# Calculated band gap and formation energy of crystals that contain hafnium

For 9 crystals that contain hafnium we calculated the band gap and formation energy with PBE in VASP 6.6.1, and the results are in the table below.

| crystal | band gap (eV) | formation energy (eV/atom) |
|---|---|---|
| Hf2Sn2TeSe2S5 (P1) | 0.000 | −0.8135 |
| Zr3Hf2Se10 (C2/m) | 0.000 | −1.0194 |
| Hf8Al3Ga (P422) | 0.000 | −0.3012 |
| HfTa2SiC2 (P3m1) | 0.000 | −0.6015 |
| BaHfS3 (I4/mcm) | 1.298 | −1.8540 |
| BaMgZrHfO6 (Pmmm) | 1.875 | −2.9502 |
| HfCdO3 (R3c) | 2.343 | −2.5373 |
| Zr2HfTiO8 (C222) | 2.949 | −3.3702 |
| LiLaZrHfO6 (I-4) | 3.725 | −3.2048 |

On the whole, the formation energy and the band gap move in opposite directions: a higher formation energy tends to come with a smaller band gap. HfCdO3 and BaMgZrHfO6 do not follow this. The formation energy of HfCdO3 is higher (−2.5373 eV/atom versus −2.9502 eV/atom), but its band gap of 2.343 eV is larger than the 1.875 eV of BaMgZrHfO6. Averaged over the 4 crystals that contain oxygen, the band gap is 2.723 eV. For the rest it is 0.260 eV.